Runs in UPET 0.3.1 with PET-MAD-S 1.6 gave the volume per atom, formation energy and density of the 6 crystals of space group P6_3mc listed in the table.

| crystal | volume per atom (Å³) | formation energy (eV/atom) | density (g/cm³) |
|---|---|---|---|
| ScAuGe | 18.672 | -0.78 | 9.32 |
| TiTaAlC | 13.936 | -0.75 | 7.98 |
| ZnTlGe | 25.393 | 0.18 | 7.46 |
| MgHgSe2 | 28.040 | -0.85 | 5.67 |
| LaTeF | 28.193 | -2.92 | 5.61 |
| KSnAs | 31.442 | -0.51 | 4.10 |

ScAuGe came out with the highest density (9.32 g/cm³), while KSnAs had the lowest density (4.10 g/cm³). A higher density tended to go with a smaller volume per atom in this table. One case ran the other way: ScAuGe, with the higher density (9.32 g/cm³ against 7.98 g/cm³ for TiTaAlC), had a volume per atom of 18.672 Å³, larger than the 13.936 Å³ of TiTaAlC. The mean atomic mass of ScAuGe was 105 u, that of TiTaAlC 67 u. This higher mass outweighed the larger volume per atom of ScAuGe, so ScAuGe came out denser. Density being mean atomic mass over volume per atom, nothing else was needed to explain it.